Bulk modulus and elastic constant C13 across crystals of two elements

The table below has 12 crystals of two elements in it. The columns are bulk modulus and elastic constant C13. None of it is measured. It all comes from PBEsol runs in VASP.

```json
[
  {"crystal": "Ga2Te5", "structure": "I4/m", "bulk modulus (GPa)": 22.65, "C13 (GPa)": 10},
  {"crystal": "KC", "structure": "I4_1/acd", "bulk modulus (GPa)": 20.77, "C13 (GPa)": 13},
  {"crystal": "SrMg2", "structure": "P6_3/mmc", "bulk modulus (GPa)": 27.23, "C13 (GPa)": 15},
  {"crystal": "MnSn2", "structure": "P4/mmm", "bulk modulus (GPa)": 60.82, "C13 (GPa)": 34},
  {"crystal": "Si2Ge", "structure": "I4_1/amd", "bulk modulus (GPa)": 85.51, "C13 (GPa)": 56},
  {"crystal": "ScZn2", "structure": "I4/mmm", "bulk modulus (GPa)": 85.10, "C13 (GPa)": 71},
  {"crystal": "TaAl5", "structure": "P6_322", "bulk modulus (GPa)": 115.20, "C13 (GPa)": 80},
  {"crystal": "Cd2Rh", "structure": "P4/mmm", "bulk modulus (GPa)": 103.96, "C13 (GPa)": 82},
  {"crystal": "WPb2", "structure": "P6_222", "bulk modulus (GPa)": 109.37, "C13 (GPa)": 90},
  {"crystal": "Bi2O3", "structure": "P-3m1", "bulk modulus (GPa)": 126.48, "C13 (GPa)": 98},
  {"crystal": "Ga2O3", "structure": "R-3c", "bulk modulus (GPa)": 218.86, "C13 (GPa)": 130},
  {"crystal": "Ta2Mo", "structure": "P-3m1", "bulk modulus (GPa)": 229.67, "C13 (GPa)": 192}
]
```

For the bulk modulus, the two ends are Ta2Mo at 229.67 GPa and KC at 20.77 GPa. Put the bulk modulus next to the elastic constant C13. Mostly, when one goes up, so does the other. But look at Ga2Te5 and KC. Ga2Te5 has the higher bulk modulus, 22.65 GPa against 20.77 GPa. Yet its elastic constant C13 is lower: 10 GPa against 13 GPa.